The numbers in this table are calculated, not measured: density and volume per atom for 14 crystals that contain cadmium, from PBEsol runs in VASP. The mean atomic mass is not a calculated result. It follows directly from the formula.

```
crystal      structure  density (g/cm³)  volume per atom (Å³)  mean atomic mass (u)
Zn2CdHg3Te6         Cm            6.928                 32.17                134.21
Cd6Te5S           P31m            5.732                 32.46                112.04
CdFeSO             R3m            6.446                 13.93                 54.08
SrZnCdAs2         P3m1            5.845                 23.59                 83.05
CdCu2GeSe4         I-4            5.723                 22.78                 78.50
Zn6Cd2SeS7          Cm            4.561                 20.95                 57.53
AlCdSbSe           R3m            4.934                 28.62                 85.03
V2CdSe4         spinel            5.689                 22.11                 75.74
ZnCdSe2           R-3m            6.862                 20.31                 83.93
CdHClO          P6_3mc            4.610                 14.85                 41.22
ZnIn4CdO8        F-43m            6.793                 13.36                 54.65
ZnCd3HgTe5          Cm            6.258                 32.94                124.12
MgCd2Hg3S6        P3m1            5.829                 24.77                 86.94
CdSiTeC            R3m            5.347                 21.75                 70.03
```

The volume per atom runs from 13.36 Å³ for ZnIn4CdO8 up to 32.94 Å³ for ZnCd3HgTe5. Mean atomic mass and volume per atom tend to go up together here: where the mean atomic mass is higher, the volume per atom is mostly larger as well. Compare ZnCdSe2 with V2CdSe4: mean atomic mass is 83.93 u and 75.74 u, volume per atom is 20.31 Å³ and 22.11 Å³. So ZnCdSe2 has the higher mean atomic mass but the smaller volume per atom. With mean atomic mass values of 85.03 u and 83.93 u, AlCdSbSe and ZnCdSe2 are almost level, yet their volumes per atom differ clearly (28.62 Å³ against 20.31 Å³).